The following table reports calculated mean nearest-neighbour distance and surface energy for 9 films that contain carbon. The calculations were made with PET-MAD-S 1.6, and UPET was used throughout.

```
crystal	crystal structure	film	mean nearest-neighbour distance (Å)	surface energy (J/m²)
NbMoCN(11-20)	P6_3mc	4.4 Å	2.06	2.9
Si4SnC(100)	Imm2	5.4 Å	2.12	1.0
Ti5C2N3(100)	C2/m	4.4 Å	1.95	4.4
Ti4VCN4(001)	Immm	22.3 Å	2.07	3.0
Si4GeC(11-20)	P3m1	3.6 Å	2.03	0.9
HfTiC2(11-20)	R-3m	4.7 Å	2.17	4.0
TaMoCN(11-20)	P-6m2	7.3 Å	2.06	2.8
Hf3C2N(100)	C2/m	20.5 Å	2.26	1.7
Ti2C(11-20)	R-3m	6.1 Å	2.04	3.2
```

At the upper end of the range in surface energy stands Ti5C2N3(100), with 4.4 J/m². At the lower end stands Si4GeC(11-20), with 0.9 J/m². Comparison of the mean nearest-neighbour distance with the surface energy reveals no consistent tendency in either direction. The 4 crystals that contain titanium have a mean surface energy of 3.7 J/m², while the remaining crystals have a mean of 1.9 J/m².